Substitution energy, change in volume per atom and distance to the site's neighbours of bismuth-doped crystals that contain germanium

For 6 bismuth-doped crystals that contain germanium, substitution energy, change in volume per atom and distance to the site's neighbours were calculated with PBE using Quantum ESPRESSO 7.5. The results are tabulated below.

\begin{tabular}{lrrrrr}
\hline
crystal & crystal structure & defect & substitution energy (eV) & change in volume (\%) & mean distance to neighbours (Å) \\
\hline
Nb3Ge & Pm-3n & Bi-doped, cell of 32 atoms & 1.35 & 1.702 & 2.9889 \\
GeSnO4 & P2/c & Bi-doped, cell of 24 atoms & 3.14 & 6.889 & 2.1837 \\
Si8GeSn & R3m & Bi-doped, cell of 40 atoms & 1.05 & 0.285 & 2.6624 \\
Si5Ge & P-3m1 & Bi-doped, cell of 36 atoms & 1.76 & 1.609 & 2.6596 \\
SrLi2HfGe2 & P-62m & Bi-doped, cell of 36 atoms & -0.22 & 1.308 & 2.8016 \\
Si3Ge3N8 & R-3m & Bi-doped, cell of 28 atoms & 5.60 & 7.557 & 2.1226 \\
\hline
\end{tabular}

In most cases, the substitution energy increases as the change in volume per atom does. One exception is Bi-doped Nb3Ge compared with Bi-doped Si5Ge: its change in volume per atom is larger (1.702 % against 1.609 %), but its substitution energy is lower (1.35 eV against 1.76 eV). Bi-doped Si3Ge3N8 has the largest change in volume per atom in the table, 7.557 %. The smallest change in volume per atom, 0.285 %, belongs to Bi-doped Si8GeSn.

The defects carry no charge, and atoms added or removed are taken from or given to the pure elements.